Using LDA in VASP 6.6.1, we calculated the effective electron mass, volume per atom and density of 9 crystals that contain nitrogen, and the results are listed below. LDA typically underestimates volumes slightly, and the densities are correspondingly a little too high.

| crystal | electron mass (mₑ) | volume per atom (Å³) | density (g/cm³) |
|---|---|---|---|
| AlBN2 (R-3m) | 0.45 | 6.7 | 4.10 |
| AlGa2N3 (I-4m2) | 0.23 | 10.8 | 5.34 |
| ScGa5N6 (P3m1) | 0.22 | 11.5 | 5.72 |
| Ge3Sn3N8 (Pm) | 0.18 | 13.8 | 5.90 |
| Y3Ga2In3N8 (Cm) | 0.17 | 12.3 | 7.31 |
| HfNF (half-Heusler) | 0.98 | 10.8 | 10.83 |
| GaAlN2 (R-3m) | 0.33 | 8.7 | 5.98 |
| TaNbN2 (Imm2) | 0.46 | 10.5 | 11.93 |
| Be2SiSnN4 (Aem2) | 0.44 | 9.4 | 4.87 |

For volume per atom, the extremes are Ge3Sn3N8 (13.8 Å³), with the largest value, and AlBN2 (6.7 Å³), with the smallest value. There is a general tendency for the volume per atom to be smaller in crystals whose effective electron mass is larger.

Exceptions exist. Take HfNF: its effective electron mass, 0.98 mₑ, is larger than that of GaAlN2, 0.33 mₑ. Yet its volume per atom, 10.8 Å³, is larger than that of GaAlN2, 8.7 Å³. Of the crystals listed, 3 contain aluminium. Their mean volume per atom is 8.7 Å³, while the others have a mean of 11.4 Å³.